**Crystals of space group P3m1: elastic constant C13 and formation energy**

For 8 crystals of space group P3m1, the table reports the elastic constant C13 and formation energy. These are calculated values: MACE was used with MACE-MPA-0+D3(BJ) throughout.

<table>
<tr><th>crystal</th><th>C13 (GPa)</th><th>formation energy (eV/atom)</th></tr>
<tr><td>In2SeS</td><td>8.3</td><td>-0.55</td></tr>
<tr><td>Mg3Zn2CdO6</td><td>79.9</td><td>-2.11</td></tr>
<tr><td>Ga4Se3S</td><td>12.8</td><td>-0.63</td></tr>
<tr><td>GaIn3Te2S2</td><td>11.6</td><td>-0.39</td></tr>
<tr><td>W2Mo2SeS7</td><td>16.6</td><td>-0.93</td></tr>
<tr><td>Sn5Se2S8</td><td>10.2</td><td>-0.52</td></tr>
<tr><td>La5LuO9</td><td>83.3</td><td>-3.68</td></tr>
<tr><td>CaZn2O3</td><td>72.1</td><td>-1.97</td></tr>
</table>

The elastic constant C13 ranges from 8.3 GPa for In2SeS to 83.3 GPa for La5LuO9. In most cases, a crystal whose formation energy is higher has an elastic constant C13 that is lower, although there are exceptions. Not every pair follows the trend. GaIn3Te2S2, whose formation energy is higher than that of In2SeS (-0.39 eV/atom versus -0.55 eV/atom), has an elastic constant C13 of 11.6 GPa, which is higher than the 8.3 GPa found for In2SeS. The mean elastic constant C13 is 11.9 GPa for the 5 crystals that contain sulfur and 78.4 GPa for all the others.